### Densities of states near the Fermi level for crystals that contain calcium

The table lists the densities of states near the Fermi level of 19 crystals that contain calcium, calculated with PBEsol in FLEUR. All calculations use structures relaxed earlier with r2SCAN. The mean atomic mass is not calculated but follows from the formula.

| crystal | structure | DOS within 0.2 eV of the Fermi level (states/eV per atom) | mean atomic mass (u) |
|---|---|---|---|
| CaIn2 | P6_3/mmc | 0.17 | 90 |
| CaCuSb | P6_3/mmc | 0.19 | 75 |
| Ca2ZrTaO6 | P4/mmm | 0.19 | 45 |
| CaTaPd4P4 | C2/m | 0.24 | 77 |
| CaHfPd4P4 | C2/m | 0.30 | 77 |
| CaWO3 | cubic perovskite | 0.33 | 54 |
| CaPd2As2 | I4/mmm | 0.38 | 81 |
| CaLiPb | P-6m2 | 0.39 | 85 |
| CaLiSn | P-6m2 | 0.39 | 55 |
| CaSn3 | Cu3Au type | 0.40 | 99 |
| CaAl2 | cubic Laves | 0.46 | 31 |
| CaNi2As2 | I4/mmm | 0.52 | 61 |
| CaPd2 | cubic Laves | 0.57 | 84 |
| CaNi2Ge2 | I4/mmm | 0.62 | 61 |
| Ca3ZnO | Pm-3m | 0.65 | 40 |
| Ca3In | Fm-3m | 0.70 | 59 |
| CaLiGa | P-6m2 | 0.84 | 39 |
| CaIr2 | cubic Laves | 0.97 | 142 |
| CaRh2 | cubic Laves | 1.13 | 82 |

- Of these crystals, CaRh2 has the highest density of states near the Fermi level, at 1.13 states/eV per atom, and CaIn2 the lowest density of states near the Fermi level, at 0.17 states/eV per atom.
- In this table, the density of states near the Fermi level does not follow the mean atomic mass in any clear way.
- The mean atomic mass of CaPd2As2 (81 u) nearly matches that of CaRh2 (82 u), while the density of states near the Fermi level differs clearly, 0.38 states/eV per atom against 1.13 states/eV per atom.